### Surface energy and mean nearest-neighbour distance of films with (001) faces

Using VASP 6.6.1 with PBEsol, we computed the surface energy and mean nearest-neighbour distance of 13 films with (001) faces, and the table reports the results.

```
crystal          crystal structure    film  surface energy (J/m²)  mean nearest-neighbour distance (Å)
RbTcO4(001)                 I4_1/a  13.1 Å                  0.128                                 1.91
Ti2NbWO8(001)                 Immm   6.8 Å                  0.799                                 1.91
HfO2(001)                   P2_1/c  10.4 Å                  1.695                                 2.00
LaGaO3(001)                   Pnma  11.0 Å                  1.246                                 2.03
TiN(001)                 rock salt  18.9 Å                  1.495                                 2.07
Zr2N(001)                   rutile   6.6 Å                  2.440                                 2.13
ScN(001)                 rock salt  13.5 Å                  1.347                                 2.20
CuP2(001)                   P2_1/c   6.8 Å                  1.362                                 2.20
MnAl2FeSn2(001)              P-4m2  12.0 Å                  1.011                                 2.55
ZrSi(001)                     Cmcm   9.4 Å                  2.013                                 2.56
Al5Ni(001)                    P2/m   6.5 Å                  1.019                                 2.65
In(001)                      I-43d   7.3 Å                  0.511                                 3.12
RbBr(001)                rock salt   6.8 Å                  0.101                                 3.37
```

No systematic connection between the surface energy and the mean nearest-neighbour distance is apparent in these results.